# Calculated elastic constant C13, Young's modulus and elastic constant C12 for crystals of space group I-4m2

The elastic constant C13, Young's modulus and elastic constant C12 given here for 8 crystals of space group I-4m2 were obtained by calculation, using PBEsol as implemented in SIESTA 5.4.2.

```
crystal	C13 (GPa)	Young's modulus (GPa)	C12 (GPa)
Al2GaSb3	39.7	75.93	22
In5Sb3As2	36.5	57.02	24
AlGa2P3	61.1	124.73	32
Mg7Se2S5	46.9	44.64	33
Mg3Hg2Se5	43.4	36.88	33
In2BSb3	42.0	59.57	38
NbAlO4	127.0	174.98	118
NiCu2Ag	150.5	136.72	154
```

NiCu2Ag has the highest elastic constant C13 in this set, 150.5 GPa, while In5Sb3As2 has the lowest, 36.5 GPa. The elastic constant C12 and the elastic constant C13 tend to go together in this table: a higher elastic constant C12 usually comes with a higher elastic constant C13. Compare In2BSb3 with AlGa2P3. Although In2BSb3 has the higher elastic constant C12 (38 GPa, against 32 GPa for AlGa2P3), its elastic constant C13 of 42.0 GPa is lower than the 61.1 GPa of AlGa2P3. The 3 crystals that contain antimony have a mean elastic constant C13 of 39.4 GPa, and the others one of 85.8 GPa.